Computed formation energies for crystals that contain tellurium

The table below lists the formation energies of 9 crystals that contain tellurium, calculated with r2SCAN in GPAW 26.7.0. Values of the mean atomic mass come from the chemical formula alone and are not outputs of the calculations.

\begin{tabular}{lrrr}
\hline
crystal & structure & mean atomic mass (u) & formation energy (eV/atom) \\
\hline
GeTe & zinc blende & 100.1 & 0.2801 \\
BiSb3Te4Se2 & Imm2 & 124.3 & 0.0194 \\
PdBiTe & P2\_13 & 147.7 & -0.3557 \\
Mg2Ge2Te3SeS2 & Cm & 72.0 & -0.4326 \\
Ga4TeSeS2 & Amm2 & 68.7 & -0.4474 \\
Cd2HgTe2Se & P3m1 & 126.6 & -0.4681 \\
BaTiTe3 & P6\_3/mmc & 113.6 & -1.2637 \\
SrMgTe2 & P4/mmm & 91.8 & -1.3765 \\
NaLaTe2 & R-3m & 104.3 & -1.6641 \\
\hline
\end{tabular}

Among these crystals, GeTe shows the highest formation energy (0.2801 eV/atom), while NaLaTe2 shows the lowest (−1.6641 eV/atom). Knowing the formation energy of a crystal in this table gives little indication of its mean atomic mass.